Using VASP 6.6.1 with PBEsol, the elastic constant C11 and transverse speed of sound were computed for 15 crystals of four elements. The table below summarises the results. It should be kept in mind that calculations of this kind did not establish that each crystal could be prepared, and some existed only in theory.

| crystal | structure | C11 (GPa) | transverse speed of sound (km/s) |
|---|---|---|---|
| AlB2PN2 | I-4m2 | 472 | 7.207 |
| HfTi2CN2 | P3m1 | 522 | 4.758 |
| SrTi2SnO6 | P4/mmm | 333 | 4.321 |
| Y2ScInN4 | R3m | 346 | 4.159 |
| ScAl2Ga3N6 | P-4m2 | 347 | 4.079 |
| Al2BAs2P | P3m1 | 156 | 3.791 |
| LiTiAlPd | F-43m | 184 | 3.731 |
| Ga4AsPN2 | P-42m | 172 | 3.301 |
| Al3CuAs2Se2 | P-4m2 | 128 | 2.801 |
| LiMgRhSn | F-43m | 130 | 2.692 |
| Ti2SnPbO6 | P4mm | 251 | 2.447 |
| MgZn2TeS2 | P3m1 | 99 | 2.409 |
| BeAg2SnS4 | I-42m | 83 | 2.160 |
| BeCd3TeSe3 | P3m1 | 74 | 1.804 |
| MgZnCd2Te4 | P-4m2 | 67 | 1.695 |

No crystal in the table exceeded HfTi2CN2 in elastic constant C11 (522 GPa), and none fell below MgZnCd2Te4 (67 GPa). The table showed a tendency for the elastic constant C11 to be higher in crystals where the transverse speed of sound was higher. This tendency did not hold for Al2BAs2P and Ti2SnPbO6. Although Al2BAs2P had the higher transverse speed of sound (3.791 km/s against 2.447 km/s), its elastic constant C11 of 156 GPa was lower than the 251 GPa of Ti2SnPbO6. The 5 crystals that contain nitrogen had a mean elastic constant C11 of 372 GPa, compared with 150 GPa for the others.